Computed lattice parameter c, formation energy and maximum zone-centre phonon frequency without LO shift for crystals of space group I-42d

For 6 crystals of space group I-42d, we calculated the lattice parameter c, formation energy and maximum zone-centre phonon frequency without LO shift. The calculations used rev-vdW-DF2 and were carried out in CP2K.

```
crystal   c (Å)  formation energy (eV/atom)  max. phonon at Γ, no LO shift (cm⁻¹)
AlAuTe2  12.283                     -0.3024                                   300
InAuTe2  13.020                     -0.2217                                   159
GaCuS2   10.624                     -0.6822                                   340
LiGaS2   10.400                     -1.1503                                   394
GaAuS2   10.752                     -0.4329                                   333
GaAuTe2  12.448                     -0.2251                                   180
```

Sorting the crystals by formation energy gives exactly the reverse of their order by maximum zone-centre phonon frequency without LO shift. There is no exception. The 3 crystals that contain sulfur have a mean maximum zone-centre phonon frequency without LO shift of 356 cm⁻¹. The others average 213 cm⁻¹.